### Defect formation energy and maximum shift of a host atom of point defects in crystals that contain selenium

Below are defect formation energy and maximum shift of a host atom of 9 point defects in crystals that contain selenium. All values were calculated with PBE+D3(BJ) using GPAW.

```
crystal	crystal structure	defect	defect formation energy (eV)	max. shift of a host atom (Å)
Mo2TeSe3	Pmn2_1	Se-on-Mo antisite (next to 6 Se), cell of 24 atoms	4.989	0.6
W4TeSe7	P3m1	Te-on-W antisite (site 3 of 4), cell of 36 atoms	4.177	0.5
Al2TeSe	R3m	Al interstitial, cell of 29 atoms	1.839	0.3
Ga4Se3S	P3m1	Ga-on-Se antisite (site 1 of 6), cell of 48 atoms	3.130	0.2
BiSe	P-3m1	Bi-on-Se antisite (site 3 of 3), cell of 36 atoms	0.193	0.1
Ga4TeSe2S	P3m1	Ga-on-Se antisite (site 1 of 2), cell of 32 atoms	2.833	0.1
Hf5SeS9	P3m1	Se-on-S antisite (site 9 of 9), cell of 45 atoms	0.567	0.0
WSeS	P-6m2	Se-on-S antisite, cell of 24 atoms	0.557	0.0
Sn3SeS5	P3m1	Se-on-Sn antisite (site 2 of 3), cell of 36 atoms	2.185	0.0
```

The maximum shift of a host atom and the defect formation energy tend to increase together across the table. Compare the Bi-on-Se antisite in BiSe with the Se-on-Sn antisite in Sn3SeS5: maximum shift of a host atom 0.1 Å and 0.0 Å, defect formation energy 0.193 eV and 2.185 eV. Here the larger maximum shift of a host atom comes with the lower defect formation energy. For the remaining entries the mean maximum shift of a host atom is 0.4 Å, against 0.1 Å for the 5 that contain sulfur.

All defects are taken as neutral, and the energies refer to atoms exchanged with the pure elements.